We report the outward shift of the neighbours and gap between filled and empty levels of 10 oxygen vacancies. The values were obtained from PBEsol calculations in VASP.

\begin{tabular}{lrrrr}
\hline
crystal & crystal structure & defect & mean outward shift of neighbours (Å) & gap between filled and empty levels (eV) \\
\hline
Si2GeSnO8 & Immm & O vacancy (next to 2 Si), cell of 35 atoms & 0.16 & 2.260 \\
Si3SnO8 & Cmmm & O vacancy (next to 3 Si), cell of 23 atoms & 0.00 & 2.207 \\
Al2O3 & R3m & O vacancy (site 2 of 3), cell of 34 atoms & -0.10 & 3.088 \\
LiO & P6\_3/mmc & O vacancy, cell of 31 atoms & -0.17 & 2.281 \\
InAgPt3O8 & R3m & O vacancy (site 2 of 4), cell of 25 atoms & -0.06 & 0.080 \\
HfSi2GeO8 & I-4 & O vacancy (2-fold site), cell of 23 atoms & -0.31 & 0.952 \\
MnAl2O4 & spinel & O vacancy, cell of 27 atoms & -0.08 & 1.136 \\
ZnSb2O4 & P4\_2/mbc & O vacancy (next to 1 Sb and 2 Zn), cell of 27 atoms & -0.11 & 0.942 \\
MgAlGaO4 & R3m & O vacancy (next to 3 Ga), cell of 27 atoms & -0.17 & 2.212 \\
Ta2O5 & C2/c & O vacancy (site 2 of 3), cell of 27 atoms & 0.04 & 0.000 \\
\hline
\end{tabular}

The gap between filled and empty levels is largest for the O vacancy in Al2O3 and smallest for the O vacancy in Ta2O5. For these crystals, knowing the outward shift of the neighbours says little about the gap between filled and empty levels.